Below: density, mean nearest-neighbour distance and formation energy for 10 crystals of space group P3m1, as calculated with PET-MAD-S 1.6 in UPET 0.3.1. The mean atomic mass in the table was not calculated in these runs. It follows from the formula.

| crystal | density (g/cm³) | mean atomic mass (u) | mean nearest-neighbour distance (Å) | formation energy (eV/atom) |
|---|---|---|---|---|
| Al2GaP3 | 2.93 | 36.1 | 2.365 | -0.67 |
| YAl2GaN4 | 4.48 | 33.6 | 1.943 | -1.25 |
| SiGe5Sn2 | 5.10 | 78.6 | 2.512 | 0.08 |
| Mg2Zn3PbTe6 | 5.14 | 101.5 | 2.729 | -0.68 |
| GaBN2 | 5.24 | 27.1 | 1.654 | -0.59 |
| ZnHgSeS | 6.44 | 94.3 | 2.460 | -0.55 |
| Hg3TeSeS | 7.66 | 140.1 | 2.650 | -0.20 |
| CuAuSnBi | 11.06 | 147.1 | 2.702 | -0.01 |
| TiWN | 11.32 | 81.9 | 2.092 | -0.86 |
| TaWGe | 14.27 | 145.8 | 2.643 | 0.25 |

The table showed a tendency for the density to be higher in crystals whose mean atomic mass was higher. Al2GaP3 and GaBN2 were one exception. Although Al2GaP3 had the higher mean atomic mass (36.1 u, against 27.1 u for GaBN2), its density of 2.93 g/cm³ was lower than the 5.24 g/cm³ of GaBN2. The volume per atom of Al2GaP3 was 20.426 Å³, that of GaBN2 8.593 Å³. This larger volume outweighed the heavier atoms of Al2GaP3, so Al2GaP3 came out less dense. Density being mean atomic mass over volume per atom, nothing else was needed to explain it. Of the crystals in the table, TaWGe had the highest density (14.27 g/cm³) and Al2GaP3 the lowest density (2.93 g/cm³).